For 11 crystals that contain silver we calculated Fermi velocity, formation energy and volume per atom with r2SCAN, using GPAW, and collected the results in the table. The column for mean atomic mass is taken from the formula, not from the calculations.

```
crystal            mean atomic mass (u)  mean Fermi velocity (×10⁵ m/s)  formation energy (eV/atom)  volume per atom (Å³)
NbAg (CsCl type)                    100                           3.510                      0.5576                  17.8
InAgRe2 (P4/mmm)                    149                           4.208                      0.8676                  16.6
CoAgSn2 (P-3m1)                     101                           5.821                      0.1125                  19.6
AgMo (Cmme)                         102                           5.980                      0.2708                  16.5
LuYAgOs (F-43m)                     140                           6.215                     −0.3164                  20.5
AgB (P6_3/mmc)                       59                           6.254                      0.4594                  12.9
Mg2AgGe (F-43m)                      57                           8.660                      0.0789                  19.1
LiAg (Cmcm)                          57                          10.143                     −0.1238                  16.8
LiAg (CsCl type)                     57                          10.762                     −0.1565                  15.6
LiAgPtSn (F-43m)                    107                          10.833                     −0.4202                  16.8
MgCdAg2 (Heusler)                    88                          14.282                     −0.1549                  18.3
```

No crystal here exceeds the Fermi velocity of MgCdAg2, which is 14.282 ×10⁵ m/s, and none falls below that of NbAg, which is 3.510 ×10⁵ m/s. There is a tendency for the Fermi velocity to be lower in crystals whose formation energy is higher. LiAg (Cmcm) and LuYAgOs go against this. The formation energy is −0.1238 eV/atom for LiAg (Cmcm) and −0.3164 eV/atom for LuYAgOs, while the Fermi velocity is 10.143 ×10⁵ m/s for LiAg (Cmcm) and 6.215 ×10⁵ m/s for LuYAgOs, so LiAg (Cmcm) has the higher Fermi velocity despite its higher formation energy. Averaged over the 3 crystals that contain lithium, the Fermi velocity is 10.579 ×10⁵ m/s, against 6.866 ×10⁵ m/s for the rest.